### Data set: density and volume per atom of elemental crystals

Each row holds one of 9 elemental crystals, with its density and volume per atom as calculated by LDA in VASP.

| crystal | density (g/cm³) | volume per atom (Å³) |
|---|---|---|
| Re (fcc) | 21.4 | 14.4 |
| Ta (Pm-3m) | 15.5 | 19.4 |
| Rh (Pm-3m) | 11.2 | 15.3 |
| Ni (hcp) | 9.7 | 10.0 |
| Te (bcc) | 7.9 | 26.7 |
| Sb (P6/mmm) | 7.8 | 25.9 |
| Lu (diamond) | 6.9 | 42.3 |
| I (hcp) | 6.3 | 33.4 |
| Cs (diamond) | 1.5 | 147.9 |

- Crystals with a higher density mostly have a smaller volume per atom.
- The tendency does not hold for Ta and Ni. Although Ta has a higher density (15.5 g/cm³, against 9.7 g/cm³ for Ni), its volume per atom of 19.4 Å³ is larger than the 10.0 Å³ of Ni.
- Ta is denser than Ni despite taking more volume per atom. The reason is the mean atomic mass, 181 u for Ta against 59 u for Ni.
- The volume per atom ranges from 10.0 Å³ for Ni to 147.9 Å³ for Cs.

Measured volumes are usually slightly larger than those from LDA, and measured densities slightly lower.